Calculations with PBEsol in the unnamed plane-wave code gave the minimum optical phonon frequency and volume per atom of 9 crystals of two elements, which are collected in this table.

| crystal | min. optical phonon at Γ (cm⁻¹) | volume per atom (Å³) |
|---|---|---|
| Mg3As2 (P-3m1) | 109.4 | 21.00 |
| AlW (Cmmm) | 35.7 | 15.07 |
| Ta8Pt (I4/mmm) | 94.7 | 17.27 |
| TiSe2 (rutile) | 29.0 | 21.86 |
| AlAg8 (I4/mmm) | 83.2 | 16.47 |
| FeNi (P4/mmm) | 213.5 | 10.76 |
| AlCu8 (I4/mmm) | 143.6 | 11.61 |
| Mn2Ir7 (P-31m) | 87.3 | 13.44 |
| Ru2B3 (P6_3/mmc) | 124.0 | 9.23 |

The highest minimum optical phonon frequency in the table, 213.5 cm⁻¹, was found for FeNi. The lowest, 29.0 cm⁻¹, was found for TiSe2. Crystals with a larger volume per atom mostly had a lower minimum optical phonon frequency. One counterexample was Mg3As2, whose volume per atom of 21.00 Å³ was larger than that of AlW, at 15.07 Å³. Its minimum optical phonon frequency, 109.4 cm⁻¹, was nevertheless higher than the 35.7 cm⁻¹ found for AlW.